**Crystals that contain caesium: effective electron mass and minimum direct gap**

For this exercise, 10 crystals that contain caesium were calculated with LDA in GPAW 26.7.0, and the table gives their effective electron mass and minimum direct gap. The structures were not relaxed with the same method: that step was done earlier with r2SCAN. The mean atomic mass in the table is simply derived from the formula of each crystal. Calculations of this kind do not tell us whether all of these crystals can be made. Some of them exist only on paper.

| crystal | mean atomic mass (u) | electron mass (mₑ) | minimum direct gap (eV) |
|---|---|---|---|
| CsNiI3 (P6_3/mmc) | 114 | 1.41 | 0.49 |
| CsMgI3 (P6_3/mmc) | 108 | 0.56 | 3.06 |
| CsBaBr3 (Pnma) | 102 | 0.34 | 4.02 |
| CsLaS2 (R-3m) | 84 | 0.57 | 2.48 |
| CsPbF3 (R3c) | 79 | 0.94 | 3.38 |
| Cs2TeCl6 (Fm-3m) | 67 | 0.62 | 2.74 |
| CsHgAs3O6 (R3) | 59 | 0.98 | 1.82 |
| CsZnAs3O6 (R3) | 47 | 0.95 | 2.91 |
| CsRb2ScF6 (I4/m) | 46 | 0.50 | 5.99 |
| CsNa2ScF6 (I4/m) | 34 | 0.58 | 4.91 |

Looking down the effective electron mass column, the largest value belongs to CsNiI3 (1.41 mₑ) and the smallest to CsBaBr3 (0.34 mₑ). If we order the crystals by effective electron mass, the minimum direct gap mostly falls along the list. Check CsPbF3 and CsLaS2 for yourself. CsPbF3 has the larger effective electron mass (0.94 mₑ, against 0.57 mₑ for CsLaS2), yet its minimum direct gap (3.38 eV) is larger than that of CsLaS2 (2.48 eV). An almost equal effective electron mass does not guarantee a similar minimum direct gap. CsLaS2 and CsNa2ScF6 have effective electron masses of 0.57 mₑ and 0.58 mₑ, yet minimum direct gaps of 2.48 eV and 4.91 eV.